Computed formation energy and minimum optical phonon frequency of crystals that contain hafnium

This table holds the formation energy and minimum optical phonon frequency that I calculated for 10 crystals that contain hafnium. The calculations were done with PET-MAD-S 1.6 in UPET.

```
crystal             formation energy (eV/atom)  min. optical phonon at Γ (cm⁻¹)
HfTiAsC (P3m1)                           -0.90                              143
ZrHf3C4 (P4/mmm)                         -1.10                              101
HfTa2C3 (P-3m1)                          -0.89                               98
Zr3HfMo2N6 (P-3m1)                       -1.18                               72
NaHfAl4 (Pm)                              0.02                               71
HfAgGe (I4/mmm)                          -0.42                               67
HfPt8Mo (P-1)                            -0.55                               66
Hf3Pt4Si (Pm)                            -1.01                               45
Hf3Ga2PC4 (R3m)                          -0.33                              -32
Hf4RuN5 (I4/mmm)                         -1.47                             -180
```

The highest formation energy in the table belongs to NaHfAl4 (0.02 eV/atom), the lowest to Hf4RuN5 (-1.47 eV/atom). The minimum optical phonon frequency and the formation energy do not appear to be related in any clear way here.

Any frequency below zero in the following table stands for an imaginary phonon mode. When I find one, I conclude that the structure is not stable in this form.